# Calculated density and Fermi velocity for crystals of three elements

The table below lists the density and Fermi velocity of 12 crystals of three elements, calculated with SCAN in VASP.

| crystal | structure | density (g/cm³) | mean Fermi velocity (×10⁵ m/s) |
|---|---|---|---|
| TiTaRu2 | P4/mmm | 12.12 | 3.20 |
| TiWSi2 | P-6m2 | 8.15 | 4.77 |
| Mg2CdCu | Heusler | 5.35 | 12.83 |
| TaRuC2 | P4/mmm | 12.05 | 3.38 |
| TiTaN2 | Imm2 | 10.45 | 2.54 |
| TaNiGe2 | I4/mmm | 11.02 | 3.03 |
| Co2NiCu | I4/mmm | 9.28 | 3.35 |
| Li2CdPb | P-6m2 | 6.35 | 9.08 |
| TiNbSi2 | P-6m2 | 5.31 | 6.49 |
| Li2MgTl | Heusler | 5.61 | 10.57 |
| NiCu2Ag | P-3m1 | 9.67 | 5.95 |
| Hf2CdAg | P4mm | 12.03 | 5.79 |

Of all crystals listed, TiTaRu2 shows the highest density (12.12 g/cm³). At the other end of the range stands TiNbSi2, with 5.31 g/cm³. Crystals with a higher density tend to have a lower Fermi velocity, although the relation is not strict. The trend does not hold for all pairs. The density of TaRuC2 is higher than that of TiTaN2 (12.05 g/cm³ against 10.45 g/cm³), but its Fermi velocity is higher (3.38 ×10⁵ m/s against 2.54 ×10⁵ m/s). Separating out the 4 crystals that contain tantalum gives a mean density of 11.41 g/cm³ for this subset and 7.72 g/cm³ for the others. A similar density does not imply a similar Fermi velocity. For Mg2CdCu and TiNbSi2, the density is 5.35 g/cm³ and 5.31 g/cm³, respectively, while the Fermi velocity is 12.83 ×10⁵ m/s and 6.49 ×10⁵ m/s.